## Crystals that contain germanium and their Fermi velocity and density of states near the Fermi level

For this table we took 9 crystals that contain germanium and ran r2SCAN calculations in GPAW to get their Fermi velocity and density of states near the Fermi level. All the crystal structures had been relaxed beforehand with PBEsol, and those were the structures the calculations used. We did not compute the mean atomic mass. We just read it off the chemical formula.

```
crystal      structure  mean Fermi velocity (×10⁵ m/s)  DOS within 0.2 eV of the Fermi level (states/eV per atom)  mean atomic mass (u)
NiSiGe    half-Heusler                            7.78                                                        0.3                  53.1
CoNiSiGe          Pmm2                            3.12                                                        0.5                  54.6
Cr3Ge             Cmmm                            3.42                                                        0.8                  57.2
Cr3Ge       Cu3Au type                            2.88                                                        1.1                  57.2
ScGe              Cmcm                            4.78                                                        0.5                  58.8
ZrGe         rock salt                            5.12                                                        0.2                  81.9
GeSnPbC           P3m1                            3.88                                                        0.2                 102.6
PtGe             P-6m2                            5.23                                                        0.2                 133.9
HgGeBi2           P3m1                            4.30                                                        0.4                 172.8
```

There was a rough trend the other way round: a higher Fermi velocity tended to come with a lower density of states near the Fermi level. NiSiGe and ZrGe were among the cases that broke the trend. With 7.78 ×10⁵ m/s, NiSiGe had a Fermi velocity that was higher than the 5.12 ×10⁵ m/s of ZrGe, and still its density of states near the Fermi level of 0.3 states/eV per atom was higher than the 0.2 states/eV per atom of ZrGe. Another case like that was ScGe versus GeSnPbC. The Fermi velocity of ScGe came out at 4.78 ×10⁵ m/s and that of GeSnPbC at 3.88 ×10⁵ m/s, so ScGe was ahead there, but the density of states near the Fermi level of ScGe was higher at 0.5 states/eV per atom, compared with 0.2 states/eV per atom for GeSnPbC.